Crystals that contain arsenic: calculated mean nearest-neighbour distance and transverse speed of sound

The table below contains 9 crystals that contain arsenic, together with their mean nearest-neighbour distance and transverse speed of sound as calculated in UPET with PET-OMat-S.

| crystal | structure | mean nearest-neighbour distance (Å) | transverse speed of sound (km/s) |
|---|---|---|---|
| In2B2AsP3 | Pm | 2.16 | 2.40 |
| Ga2InAs2P | Imm2 | 2.45 | 2.65 |
| Al3SbAsP | C222_1 | 2.47 | 3.21 |
| Ga2AgAsSe2 | I-4m2 | 2.52 | 2.08 |
| HfCrAs4 | Cm | 2.59 | 2.66 |
| In5As3P2 | Imm2 | 2.61 | 2.37 |
| Al2Ga6In4Sb9As3 | Cm | 2.64 | 2.22 |
| Sn3As4 | P-43m | 2.69 | 2.29 |
| ZrAs | P6_3/mmc | 2.71 | 3.06 |

The mean nearest-neighbour distance ranges from 2.16 Å for In2B2AsP3 to 2.71 Å for ZrAs. Knowing the transverse speed of sound of a crystal in this table gives no clear indication of its mean nearest-neighbour distance.